### Comparing Poisson's ratio and elastic constant C11 among crystals of three elements

The table below lists the Poisson's ratio and elastic constant C11 of 12 crystals of three elements. All values were calculated with PET-MAD-S 1.6+D3(BJ) in UPET.

| crystal | Poisson's ratio | C11 (GPa) |
|---|---|---|
| GaBN2 (P-4m2) | 0.234 | 554.43 |
| TiSi4C5 (R3m) | 0.223 | 431.23 |
| SrTiO3 (cubic perovskite) | 0.231 | 341.71 |
| VAlC2 (R3m) | 0.329 | 292.75 |
| ScInN2 (R3m) | 0.345 | 226.74 |
| AgSbO3 (Fd-3m) | 0.289 | 222.71 |
| Al6As5P (P3m1) | 0.262 | 134.85 |
| Sb2Te2S (P3m1) | 0.252 | 76.03 |
| In2SeS (P6_3mc) | 0.279 | 73.90 |
| LaTeCl (P6_3mc) | 0.323 | 72.08 |
| CsHgSb (P6_3/mmc) | 0.228 | 60.55 |
| HfTiS4 (I-4) | 0.276 | 24.85 |

The Poisson's ratio ranges from 0.223 for TiSi4C5 to 0.345 for ScInN2. If we compare Poisson's ratio and elastic constant C11, no consistent pattern emerges in this set. Averaged over the 3 crystals that contain titanium, the Poisson's ratio comes to 0.243, compared with 0.282 for the others. The crystals SrTiO3 and CsHgSb agree closely in Poisson's ratio (0.231 against 0.228) but differ markedly in elastic constant C11 (341.71 GPa against 60.55 GPa).